Calculations with HSE06 in the unnamed plane-wave code gave the band gaps of 13 crystals of space group C2/m. The table below shows the results. The calculations used structures relaxed beforehand with PBE+D3(BJ). The mean atomic mass is not a calculated result. It follows from the chemical formula.

| crystal | mean atomic mass (u) | band gap (eV) |
|---|---|---|
| TiSeS | 52.97 | 0.000 |
| SnSeS | 76.58 | 1.392 |
| Se | 78.97 | 0.000 |
| Ta3VSe8 | 102.13 | 0.000 |
| HfSeS | 96.51 | 1.095 |
| CuAsBr4 | 76.35 | 1.473 |
| Li2Nb4O11 | 33.03 | 4.152 |
| LiAsBr4 | 66.91 | 2.681 |
| VSnS4 | 49.65 | 0.000 |
| WMoSe4 | 99.28 | 1.263 |
| AgAsBr4 | 83.73 | 2.081 |
| ZrSeS | 67.42 | 0.836 |
| Sb2S3 | 67.94 | 1.409 |

The mean atomic mass does not follow the band gap in any clear way here. In the series TiSeS 0.000 eV, ZrSeS 0.836 eV, HfSeS 1.095 eV, one element moves down its group. The band gap rises at each step. The table holds 7 crystals that contain selenium. The mean band gap is 0.655 eV for these and 1.966 eV for the rest.